Crystals of space group P4/mmm that contain oxygen: formation energy, minimum optical phonon frequency and maximum zone-centre phonon frequency without LO shift

The table contains 8 crystals of space group P4/mmm that contain oxygen together with their formation energy, minimum optical phonon frequency and maximum zone-centre phonon frequency without LO shift, which were calculated with MACE-MPA-0 in MACE.

```
crystal,formation energy (eV/atom),min. optical phonon at Γ (cm⁻¹),"max. phonon at Γ, no LO shift (cm⁻¹)"
La2YTi3O9,-3.274,-125.3,635
HfAl2PbO6,-2.625,-188.1,841
HfNbSn2O6,-2.267,-115.1,627
BaCaGe2O6,-2.261,69.7,720
LiZr2AsO6,-2.170,-310.5,775
Sr2GePbO6,-2.022,-173.6,742
HfCd2SnO6,-1.851,-174.2,779
MgIn2GeO6,-1.444,-198.7,791
```

When the crystals were compared, those with a higher minimum optical phonon frequency mostly had a lower maximum zone-centre phonon frequency without LO shift. The trend was broken by HfAl2PbO6 and LiZr2AsO6: although the minimum optical phonon frequency of HfAl2PbO6 (-188.1 cm⁻¹) was higher than that of LiZr2AsO6 (-310.5 cm⁻¹), its maximum zone-centre phonon frequency without LO shift (841 cm⁻¹) was higher than that of LiZr2AsO6 (775 cm⁻¹). Of all the crystals in the table, BaCaGe2O6 had the highest minimum optical phonon frequency (69.7 cm⁻¹), and LiZr2AsO6 had the lowest minimum optical phonon frequency (-310.5 cm⁻¹). In the table of phonon frequencies, a negative value stood for an imaginary frequency, which meant that the structure was not stable in this form.